# Calculated maximum atomic spin moment and gap between filled and empty levels, point defects in crystals that contain silicon

For 9 point defects in crystals that contain silicon I ran PBE+D3(BJ) calculations in Quantum ESPRESSO. The table gives the resulting maximum atomic spin moment and gap between filled and empty levels. Structural relaxation was done separately, with PBEsol.

```
crystal,crystal structure,defect,max. spin moment of an atom (μB),gap between filled and empty levels (eV)
Si3Ge3N8,R3,"N vacancy (next to 2 Ge and 1 Si), cell of 27 atoms",0.07,0.000
K2SiF6,Fm-3m,"F vacancy, cell of 35 atoms",0.09,1.516
Si3N4,P31c,"Sb-doped, cell of 28 atoms",0.14,0.162
SiGeO4,C222_1,"In-doped, cell of 24 atoms",0.15,0.000
Zn2SiO4,I-42d,"Zn vacancy, cell of 27 atoms",0.18,0.000
Si2N2O,Cmc2_1,"Sb-doped, cell of 30 atoms",0.18,0.519
SiGeSn2O8,C2,"Sb-doped, cell of 24 atoms",0.20,0.224
In2Si2O7,C2/m,14.3% N,0.47,0.662
Si2GeN4,Pm,"Ge vacancy (site 1 of 2), cell of 27 atoms",0.66,0.000
```

4 crystals contain germanium. Their gap between filled and empty levels averages 0.056 eV, against 0.572 eV for the remaining ones. There is no obvious link between the gap between filled and empty levels and the maximum atomic spin moment in these data.